Calculated band gaps for crystals of space group R-3m

Here are band gaps for 6 crystals of space group R-3m. None of these are measured. They were calculated with RPBE in ABINIT. These calculations start from structures relaxed with r2SCAN. The mean atomic mass is not a calculated result. It follows from the formula.

```
crystal	band gap (eV)	mean atomic mass (u)
Mo3Sb2	0.00	106.27
K4ZnAs2	0.95	53.09
Ti3Zn2O8	2.04	30.95
K4ZnP2	1.19	40.53
NaNbN2	1.08	35.98
Ti3Cd2O8	1.90	38.19
```

- Sort the crystals by band gap. The mean atomic mass then mostly falls along the list. So a larger band gap tends to go with a lower mean atomic mass.
- The tendency does not hold for K4ZnP2 and NaNbN2. The band gap is 1.19 eV for K4ZnP2 and 1.08 eV for NaNbN2. The mean atomic mass is 40.53 u for K4ZnP2 and 35.98 u for NaNbN2, so higher for K4ZnP2.
- The band gap ranges from 0.00 eV for Mo3Sb2 to 2.04 eV for Ti3Zn2O8.